**Computed density of states near the Fermi level, mean nearest-neighbour distance and layer spacing across sheets that contain selenium**

We report the density of states near the Fermi level, mean nearest-neighbour distance and layer spacing of 10 sheets that contain selenium, calculated at the PBE+D3(BJ) level with VASP.

```
crystal                             form  DOS within 0.2 eV of the Fermi level (states/eV per atom)  mean nearest-neighbour distance (Å)  layer spacing (Å)
NbSeS      turned 180°, Se over a hollow                                                      0.875                               2.5092               5.98
Ni2TeSe                         3 layers                                                      0.751                               2.3682               6.22
Cr2SeS2           turned 180°, S over Cr                                                      0.670                               2.2465               9.55
NiPtSe2                         4 layers                                                      0.573                               2.3723               6.16
GaIn2Se4                        2 layers                                                      0.445                               2.5838              13.28
SnTeSe                          2 layers                                                      0.314                               2.8272               6.18
TiSe2                           2 layers                                                      0.284                               2.5435               5.94
Pt2TeSe3                        3 layers                                                      0.275                               2.5667               9.76
HfTeSe                          3 layers                                                      0.217                               2.7344               6.39
ZrSnSe2S2                       3 layers                                                      0.181                               2.5836               5.95
```

The mean nearest-neighbour distance and the density of states near the Fermi level broadly move in opposite directions: where the mean nearest-neighbour distance is larger, the density of states near the Fermi level is mostly lower. Compare SnTeSe and ZrSnSe2S2: the mean nearest-neighbour distance is larger for SnTeSe (2.8272 Å against 2.5836 Å), while the density of states near the Fermi level of SnTeSe is higher (0.314 states/eV per atom against 0.181 states/eV per atom). In this set, the density of states near the Fermi level spans 0.181 states/eV per atom (ZrSnSe2S2) to 0.875 states/eV per atom (NbSeS).